The table lists the band gap, formation energy and effective electron mass of 9 crystals of space group C2/m. All values were calculated with PBE in VASP 6.6.1.

| crystal | band gap (eV) | formation energy (eV/atom) | electron mass (mₑ) |
|---|---|---|---|
| Li2CO3 | 4.480 | -1.8326 | 1.68 |
| Cd2P2O7 | 2.870 | -1.9140 | 0.40 |
| ScAl2Ga2N5 | 2.094 | -0.8169 | 0.68 |
| Sr2HfPbO6 | 1.974 | -2.5551 | 0.39 |
| Hf2SiGeO8 | 1.516 | -2.7148 | 0.38 |
| Y2Sc2InN5 | 0.745 | -1.3555 | 0.37 |
| Sc5In2N7 | 0.675 | -1.2500 | 0.41 |
| Sc10GaInN12 | 0.440 | -1.5404 | 0.26 |
| Zn6CdO7 | 0.399 | -1.2271 | 0.15 |

There is a clear tendency here. Where the band gap is larger, the effective electron mass is usually larger too. Compare Sr2HfPbO6 and Sc5In2N7. The band gap is 1.974 eV for Sr2HfPbO6 and 0.675 eV for Sc5In2N7, so Sr2HfPbO6 has the larger band gap. Still, its effective electron mass of 0.39 mₑ is smaller than the 0.41 mₑ of Sc5In2N7. The largest effective electron mass belongs to Li2CO3 (1.68 mₑ), the smallest effective electron mass to Zn6CdO7 (0.15 mₑ).